Using UPET with PET-OMAD-S, we obtained the distance to the site's neighbours and substitution energy of 13 arsenic-doped crystals that contain tin, listed below.

```
crystal     crystal structure                      defect  mean distance to neighbours (Å)  substitution energy (eV)
SnPb3O6                   R-3  As-doped, cell of 40 atoms                            1.907                       1.5
LaNi2SiSn                I4mm  As-doped, cell of 25 atoms                            2.399                      −0.3
Ge3Sn5                  P-43m  As-doped, cell of 32 atoms                            2.716                       0.0
Si3Ge5Sn2                 R3m  As-doped, cell of 30 atoms                            2.559                       0.4
AgAu2Sn                 P-6m2  As-doped, cell of 32 atoms                            2.670                       0.7
GeSn                 wurtzite  As-doped, cell of 36 atoms                            2.699                      −0.1
Si5Sn3                     P1  As-doped, cell of 32 atoms                            2.601                       0.3
Si2GeSn                   R3m  As-doped, cell of 28 atoms                            2.432                      −0.1
HfSnTe2S2                Imma  As-doped, cell of 24 atoms                            2.672                       1.0
Sn3PbTe4                Pm-3m  As-doped, cell of 32 atoms                            2.971                       0.8
Ge2SnTe2Se               P3m1  As-doped, cell of 24 atoms                            2.828                       0.7
Ta6GeSn                  Pm-3  As-doped, cell of 32 atoms                            2.891                       0.0
IrSnSe                 P2_1/c  As-doped, cell of 36 atoms                            2.579                       0.3
```

As-doped SnPb3O6 shows the highest substitution energy in the table, at 1.5 eV, while As-doped LaNi2SiSn shows the lowest, at −0.3 eV. No clear trend links the distance to the site's neighbours to the substitution energy within this table. The 3 crystals that contain tellurium have a mean substitution energy of 0.8 eV, compared with 0.3 eV for the rest. As-doped AgAu2Sn and As-doped GeSn are close in distance to the site's neighbours (2.670 Å, 2.699 Å) yet far apart in substitution energy (0.7 eV, −0.1 eV).